# Calculated maximum atomic spin moment and band gap for crystals that contain fluorine

The table lists maximum atomic spin moment and band gap for 12 crystals that contain fluorine, calculated with r2SCAN in VASP 6.6.1.

```
crystal,structure,max. spin moment of an atom (μB),band gap (eV)
LiVMnF6,P4_2nm,4.575,0.0
FeOF,Pmn2_1,3.988,1.8
NbCrF6,I4/mmm,3.721,0.8
CoF3,R-3c,3.252,0.0
CoPtF6,R-3,2.754,1.4
RbNiF3,cubic perovskite,1.714,3.1
NiF3,R-3,1.560,0.7
LiCu2F6,P321,1.013,0.0
NiF3,R-3c,0.957,0.0
Na2CuF4,P2_1/c,0.759,1.6
Cs3CuF5,P4/mbm,0.707,2.4
LiCu2F4,spinel,0.437,0.0
```

From these data, no systematic connection between band gap and maximum atomic spin moment can be stated. Mean band gap: 0.0 eV for the 3 crystals that contain lithium, 1.3 eV for the remaining crystals.